Computed density and lattice parameter a of crystals with the cubic perovskite structure

For 9 crystals with the cubic perovskite structure I calculated the density and lattice parameter a with PBE, running the calculations in VASP 6.6.1. The results are in the table that follows. The column for mean atomic mass needs no calculation. It follows from the formula of each crystal.

\begin{tabular}{lrrr}
\hline
crystal & mean atomic mass (u) & density (g/cm³) & a (Å) \\
\hline
NaTiPt3 & 131.2 & 10.03 & 4.771 \\
CsSnI3 & 126.5 & 4.25 & 6.273 \\
SmGaTe3 & 120.6 & 6.50 & 5.361 \\
ZrPdTe3 & 116.1 & 6.84 & 5.203 \\
SrAgI3 & 115.2 & 4.89 & 5.804 \\
PtTeSe3 & 111.9 & 7.57 & 4.959 \\
TlPdCl3 & 83.4 & 4.51 & 5.355 \\
PtWC3 & 83.0 & 11.37 & 3.928 \\
ScTlS3 & 69.1 & 4.49 & 5.036 \\
\hline
\end{tabular}

I find the largest lattice parameter a for CsSnI3, 6.273 Å, and the smallest for PtWC3, 3.928 Å. Crystals with a larger lattice parameter a mostly have a lower density. Compare SmGaTe3 with ScTlS3. Although SmGaTe3 has the larger lattice parameter a, 5.361 Å against 5.036 Å, its density of 6.50 g/cm³ is higher than that of ScTlS3, 4.49 g/cm³. I find almost the same lattice parameter a for PtTeSe3 and ScTlS3, 4.959 Å against 5.036 Å, while the density differs clearly: 7.57 g/cm³ against 4.49 g/cm³. If I take the 3 crystals that contain platinum, their lattice parameters a average 4.553 Å. For the rest of the table the average is 5.505 Å.